### Calculated minimum direct gap, density and volume per atom for crystals of space group Amm2

Calculated minimum direct gap, density and volume per atom of 7 crystals of space group Amm2 (PBEsol, GPAW 26.7.0). Unlike the other columns, the mean atomic mass is taken from the formula.

| crystal | minimum direct gap (eV) | density (g/cm³) | volume per atom (Å³) | mean atomic mass (u) |
|---|---|---|---|---|
| MgZrO3 | 2.50 | 3.9 | 14.0 | 33 |
| Ag2BrCl | 1.36 | 6.5 | 21.2 | 83 |
| Sr2HfTiO6 | 3.01 | 6.3 | 13.1 | 50 |
| ZrTeO5 | 0.25 | 5.0 | 14.3 | 43 |
| ZrHf2GeO8 | 2.58 | 8.3 | 10.8 | 54 |
| SrTiO3 | 2.28 | 5.1 | 11.9 | 37 |
| ZrHf3O8 | 4.41 | 9.5 | 10.9 | 63 |

On the whole, the mean atomic mass is higher where the density is higher. Compared with Ag2BrCl, ZrHf2GeO8 has the higher density (8.3 g/cm³ against 6.5 g/cm³), yet its mean atomic mass of 54 u is lower than the 83 u of Ag2BrCl.

Although its atoms are heavier, Ag2BrCl is the less dense of the two. Its volume per atom, 21.2 Å³ against 10.8 Å³ for ZrHf2GeO8, accounts for this. Of all entries, ZrHf3O8 has the highest density and MgZrO3 the lowest density, at 9.5 g/cm³ and 3.9 g/cm³. For the 3 crystals that contain hafnium, the density averages 8.0 g/cm³. The remaining crystals average 5.1 g/cm³.